Computed change in volume per atom, distance to the site's neighbours and maximum gap near the Fermi level of selected indium-doped crystals

Calculations with PBEsol in VASP provided the change in volume per atom, distance to the site's neighbours and maximum gap near the Fermi level of the 13 indium-doped crystals in the table.

| crystal | crystal structure | defect | change in volume (%) | mean distance to neighbours (Å) | max. gap near the Fermi level (eV) |
|---|---|---|---|---|---|
| CuCrO2 | C2/m | In-doped, cell of 32 atoms | 3.98 | 2.1431 | 1.295 |
| TiO2 | I4_1/amd | In-doped, +2.4% biaxial strain in the (001) plane, cell of 24 atoms | 3.78 | 2.0201 | 3.483 |
| BaSrTiSnO6 | I-4 | In-doped, cell of 40 atoms | 2.58 | 2.1114 | 3.070 |
| Mg2Pt3O8 | R-3m | In-doped, cell of 26 atoms | 2.33 | 2.2356 | 1.602 |
| GaAlN2 | Cm | In-doped, cell of 36 atoms | 2.29 | 2.1066 | 2.545 |
| Zn3CdS4 | P-43m | In-doped, cell of 32 atoms | 1.49 | 2.5314 | 1.551 |
| CdS | zinc blende | In-doped, cell of 32 atoms | 1.10 | 2.5155 | 0.900 |
| Cd4TeSe3 | P3m1 | In-doped, cell of 32 atoms | 1.07 | 2.7738 | 0.232 |
| SiC | R3m | In-doped, +2% biaxial strain in the (111) plane, cell of 32 atoms | 1.02 | 2.1476 | 1.161 |
| Cd2HgS3 | P3m1 | In-doped, cell of 36 atoms | 0.86 | 2.5005 | 0.315 |
| SiSnC2 | P3m1 | In-doped, cell of 48 atoms | −0.11 | 2.1610 | 0.829 |
| TiSn3S8 | R-3m | In-doped, cell of 24 atoms | −0.17 | 2.6198 | 0.465 |
| Ti3PbO8 | Cmmm | In-doped, cell of 48 atoms | −0.40 | 2.1453 | 0.976 |

The largest distance to the site's neighbours in the table is found for In-doped Cd4TeSe3, with 2.7738 Å. The smallest distance to the site's neighbours is that of In-doped TiO2, with 2.0201 Å. For most pairs of crystals in the table, the one with the larger maximum gap near the Fermi level has the smaller distance to the site's neighbours.

An exception is In-doped Zn3CdS4: its maximum gap near the Fermi level is larger than that of In-doped SiSnC2 (1.551 eV against 0.829 eV), yet its distance to the site's neighbours is larger (2.5314 Å against 2.1610 Å). Likewise, the maximum gap near the Fermi level of In-doped Mg2Pt3O8 (1.602 eV) is larger than that of In-doped Ti3PbO8 (0.976 eV), while the distance to the site's neighbours of In-doped Mg2Pt3O8 (2.2356 Å) is larger than that of In-doped Ti3PbO8 (2.1453 Å). Averaged over the 4 crystals that contain cadmium, the distance to the site's neighbours is 2.5803 Å, while the other crystals give a mean of 2.1878 Å.